## Crystals that contain boron compared by elastic constant C33, shear modulus and Poisson's ratio

The following table brings together 10 crystals that contain boron, with elastic constant C33, shear modulus and Poisson's ratio for each, as calculated with SevenNet-l3i5 in the program SevenNet.

```
crystal,C33 (GPa),shear modulus (GPa),Poisson's ratio
AlBBiAs (P3m1),140.6,27,0.2771
MnB2 (P6/mmm),169.7,60,0.3719
AlBP2 (R3m),239.0,50,0.2885
ZrRu3B2 (P6/mmm),395.8,84,0.3515
SmB5C (P4mm),382.4,60,0.3380
B4P3N (P6_3mc),479.7,124,0.2136
Ag2BC2 (I4/mmm),126.5,12,0.4433
Cr3B2 (P4/mbm),375.0,147,0.2889
Cd3BN3 (P4/mmm),142.8,25,0.3765
GaB2SbP2 (P3m1),232.5,55,0.2421
```

- The highest shear modulus in the table belongs to Cr3B2, at 147 GPa, while Ag2BC2 sits at the other end with 12 GPa.
- As a rule, crystals with a higher elastic constant C33 here also have a higher shear modulus, though the pattern is not without exceptions.
- The comparison between AlBP2 and MnB2 breaks the pattern. The elastic constant C33 is 239.0 GPa for AlBP2 and 169.7 GPa for MnB2, but the shear modulus of AlBP2, 50 GPa, is lower than the 60 GPa found for MnB2.